# Calculated maximum zone-centre phonon frequency without LO shift and volume per atom of crystals that contain mercury

For 12 crystals that contain mercury, the maximum zone-centre phonon frequency without LO shift and volume per atom were calculated with PET-MAD-S 1.6. The calculations were performed with UPET 0.3.1, and the results are collected in the table. The mean atomic mass depends only on the chemical formula and is therefore not a result of the calculations.

| crystal | structure | max. phonon at Γ, no LO shift (cm⁻¹) | volume per atom (Å³) | mean atomic mass (u) |
|---|---|---|---|---|
| Al3Hg | P-6m2 | 311.66 | 17.805 | 70.4 |
| Cd4HgSe5 | I-4m2 | 191.30 | 29.039 | 104.5 |
| CdHgSn3Se5 | Cm | 160.12 | 25.988 | 106.4 |
| Mg3Hg2Te5 | I-4m2 | 279.37 | 34.441 | 111.2 |
| HgS | P6_3mc | 279.13 | 26.145 | 116.3 |
| Hg2PCl | R3m | 301.69 | 28.356 | 116.9 |
| CdHg3Te2S2 | P4/mmm | 183.13 | 24.985 | 129.2 |
| Cd5Hg3Te8 | Cm | 151.41 | 35.318 | 136.5 |
| Hg2AsBr | R3m | 201.54 | 31.888 | 139.0 |
| HgPbSe2 | P3m1 | 166.96 | 34.620 | 141.4 |
| HgPbTeSe | P3m1 | 143.12 | 37.356 | 153.6 |
| LuHg | CsCl type | 82.91 | 23.702 | 187.8 |

With 311.66 cm⁻¹, Al3Hg has the highest maximum zone-centre phonon frequency without LO shift of all crystals in the table, whereas the maximum zone-centre phonon frequency without LO shift of LuHg is lowest, at 82.91 cm⁻¹. The maximum zone-centre phonon frequencies without LO shift and mean atomic masses in the table are broadly anticorrelated: crystals with a higher maximum zone-centre phonon frequency without LO shift mostly show a lower mean atomic mass. An exception to this trend is Hg2PCl: its maximum zone-centre phonon frequency without LO shift is higher than that of Cd4HgSe5 (301.69 cm⁻¹ vs 191.30 cm⁻¹), yet its mean atomic mass is higher (116.9 u vs 104.5 u).